Computed ionisation energy, minimum direct gap and mean nearest-neighbour distance in films that contain phosphorus

Here you find 9 films that contain phosphorus with their ionisation energy, minimum direct gap and mean nearest-neighbour distance, all calculated with LDA using CP2K.

```
crystal	crystal structure	film	ionisation energy (eV)	minimum direct gap (eV)	mean nearest-neighbour distance (Å)
Al3AsP2(100)	Pmn2_1	5.9 Å	5.56	0.5	2.342
GaTlAsP(11-20)	R3m	8.3 Å	5.13	0.8	2.407
BP(110)	zinc blende	12.8 Å	5.66	1.4	1.919
AlIn2P3(010)	Cc	10.5 Å	5.49	1.4	2.389
Al2GaAs2P(010)	Imm2	17.8 Å	5.28	1.5	2.374
Zn7Al7Sb2P5S7(11-20)	–	13 Å, Sb at the surface	5.65	1.7	2.305
ZnAlPS(11-20)	–	13 Å, P at the surface	5.93	1.9	2.294
GaP(110)	zinc blende	3.9 Å	5.70	2.0	2.268
Al2PN(11-20)	P3m1	3.5 Å	5.86	2.7	1.891
```

As a rule, where the ionisation energy is higher, the mean nearest-neighbour distance is smaller. Compare ZnAlPS(11-20) with BP(110): with ionisation energy values of 5.93 eV and 5.66 eV, the ionisation energy of ZnAlPS(11-20) is higher. Its mean nearest-neighbour distance, however, is larger, at 2.294 Å against 1.919 Å. No crystal in the table has a mean nearest-neighbour distance above that of GaTlAsP(11-20) (2.407 Å) or below that of Al2PN(11-20) (1.891 Å). BP(110) and Zn7Al7Sb2P5S7(11-20) have nearly the same ionisation energy (5.66 eV and 5.65 eV) but clearly different mean nearest-neighbour distances (1.919 Å and 2.305 Å).